**Crystals of space group P4/mmm: Poisson's ratio, mean nearest-neighbour distance, elastic constant C12 and elastic constant C11**

The table below lists the Poisson's ratio, mean nearest-neighbour distance, elastic constant C12 and elastic constant C11 of 17 crystals of space group P4/mmm, calculated with PET-OMAD-S in UPET 0.3.1.

```
crystal   Poisson's ratio  mean nearest-neighbour distance (Å)  C12 (GPa)  C11 (GPa)
CsRbH2              0.246                                3.053       10.7         23
LiBi                0.325                                3.147       13.5         93
CsHgIBr2            0.309                                3.050       17.8         42
LaMg4Si3            0.275                                2.693       32.9        104
LiAs                0.341                                2.796       33.5        134
TiTaAl2             0.278                                2.789       51.0        253
CuSe3               0.341                                2.384       52.8        148
ZrSiN2              0.314                                2.219      108.9        360
Al2NiRh             0.316                                2.535      119.5        245
Be2PtRu             0.302                                2.401      168.1        339
ZnRu2Si             0.304                                2.514      179.6        329
TiAlW2              0.355                                2.683      187.2        219
HfNbC2              0.239                                2.258      203.3        460
TaCo2Rh             0.257                                2.597      205.5        383
NbVC2               0.264                                2.152      220.5        485
HfWC2               0.281                                2.219      245.3        486
HfNb2N3             0.274                                2.168      273.9        473
```

The elastic constant C11 and the mean nearest-neighbour distance mostly move in opposite directions here: when the elastic constant C11 is higher, the mean nearest-neighbour distance tends to be smaller. TaCo2Rh and CuSe3 go against this. The elastic constant C11 of TaCo2Rh is higher (383 GPa against 148 GPa), but its mean nearest-neighbour distance is larger than that of CuSe3 (2.597 Å against 2.384 Å). LiBi has the largest mean nearest-neighbour distance in the table, 3.147 Å, and NbVC2 the smallest, 2.152 Å.